The table lists band gap, volume per atom and Fermi velocity for 8 crystals of space group R3m that contain oxygen, calculated at the PBEsol level with SIESTA.

```
crystal  band gap (eV)  volume per atom (Å³)  mean Fermi velocity (×10⁵ m/s)
AlAuO2             0.0                12.536                             1.0
AlCuO2             0.0                11.015                             1.3
CoPdSeO            0.0                13.786                             1.8
CoPtSeO            0.0                13.645                             2.5
InCuSO             0.0                14.516                             3.4
CuPtSeO            0.0                14.182                             3.9
GaAgSeO            0.0                15.401                             4.2
ZnPtSeO            0.0                14.932                             5.5
```

GaAgSeO has the largest volume per atom (15.401 Å³), AlCuO2 the smallest (11.015 Å³). A larger volume per atom tends to go with a higher Fermi velocity. The trend does not hold for AlAuO2 and AlCuO2: with a larger volume per atom (12.536 Å³ against 11.015 Å³), AlAuO2 has a lower Fermi velocity (1.0 ×10⁵ m/s against 1.3 ×10⁵ m/s). The 5 crystals that contain selenium have a mean volume per atom of 14.389 Å³, against 12.689 Å³ for the rest.